The table lists Poisson's ratio, transverse speed of sound and elastic constant C11 for 12 crystals that contain platinum, calculated with PBEsol in CP2K.

| crystal | Poisson's ratio | transverse speed of sound (km/s) | C11 (GPa) |
|---|---|---|---|
| SrPtSi3 (I4mm) | 0.273 | 2.9 | 174.2 |
| TaPt (P4/mmm) | 0.291 | 2.6 | 510.2 |
| TiPt3 (Cu3Au type) | 0.296 | 2.7 | 398.2 |
| PtGeTeSe (P4/mmm) | 0.303 | 2.2 | 159.2 |
| AlPt (P2_13) | 0.321 | 2.5 | 320.8 |
| Al2Pt (antifluorite) | 0.356 | 2.3 | 187.5 |
| PdPt (P4/mmm) | 0.363 | 2.1 | 385.4 |
| In2Pt (antifluorite) | 0.372 | 1.7 | 146.0 |
| PtSb (NiAs type) | 0.374 | 1.7 | 178.3 |
| PtS (P4_2/mmc) | 0.394 | 1.8 | 208.6 |
| YPtP (half-Heusler) | 0.405 | 1.7 | 172.9 |
| Zn2Pt (antifluorite) | 0.430 | 1.3 | 135.9 |

In most pairs, the crystal with the higher transverse speed of sound has the lower Poisson's ratio. Compare PtS with In2Pt. With 1.8 km/s, PtS has a higher transverse speed of sound than In2Pt (1.7 km/s), and still its Poisson's ratio of 0.394 is higher than that of In2Pt, which is 0.372. The transverse speed of sound ranges from 1.3 km/s for Zn2Pt up to 2.9 km/s for SrPtSi3.